### Calculated lattice parameter a and lattice parameter b of crystals of space group P2/c that contain oxygen

Calculations with PBEsol in SIESTA gave the lattice parameter a and lattice parameter b of the 10 crystals of space group P2/c that contain oxygen in this table.

```
crystal	a (Å)	b (Å)
YTaO4	5.1031	5.4073
TaAlO4	4.5228	5.4540
ZrGeO4	5.4687	5.4965
Co2CuPtO4	6.0643	5.5773
VWO4	4.5250	5.6043
ScTaO4	4.8013	5.6565
WMoO4	4.8250	5.6839
ZrSnO4	5.6890	5.6859
HfWO4	4.8685	5.7066
TaInO4	4.8667	5.8142
```

At 6.0643 Å, the lattice parameter a of Co2CuPtO4 is the largest. At 4.5228 Å, that of TaAlO4 is the smallest. The lattice parameter b gives no clear guide to the lattice parameter a here. The mean lattice parameter a is 4.7395 Å among the 3 crystals that contain tungsten and 5.2166 Å among the rest.